On the volumes per atom of crystals of space group P4/mmm

In this section we turn to 12 crystals of space group P4/mmm, whose volumes per atom were calculated with r2SCAN using VASP 6.6.1 and are set out in the table below. The mean atomic mass in the table is not a result of the calculations but follows directly from the chemical formula.

| crystal | volume per atom (Å³) | mean atomic mass (u) |
|---|---|---|
| AlRu3W2 | 14.30 | 116 |
| AgRu | 15.37 | 104 |
| LiInO2 | 10.19 | 38 |
| Lu2Ga8Cu | 17.63 | 88 |
| GaInSb2 | 25.68 | 107 |
| Cs2ScAuI6 | 42.39 | 127 |
| Ca2ZrTiO6 | 12.78 | 32 |
| TaMo3 | 16.19 | 117 |
| SrPb | 33.81 | 147 |
| LaAl2SbO6 | 10.57 | 41 |
| WSi2 | 15.83 | 80 |
| Ge2SnTe3 | 28.66 | 108 |

The largest volume per atom in the table belongs to Cs2ScAuI6 and the smallest to LiInO2, the two values being 42.39 Å³ and 10.19 Å³. Comparing the volume per atom with the mean atomic mass, one finds that the two mostly rise together, a larger volume per atom going with a higher mean atomic mass in most of the table. Compare Lu2Ga8Cu and AlRu3W2. Although the volume per atom of Lu2Ga8Cu is larger (17.63 Å³ against 14.30 Å³), its mean atomic mass (88 u) is lower than the 116 u of AlRu3W2. Calculations of this kind do not show whether all of these crystals can actually be made, and some of them exist only on paper.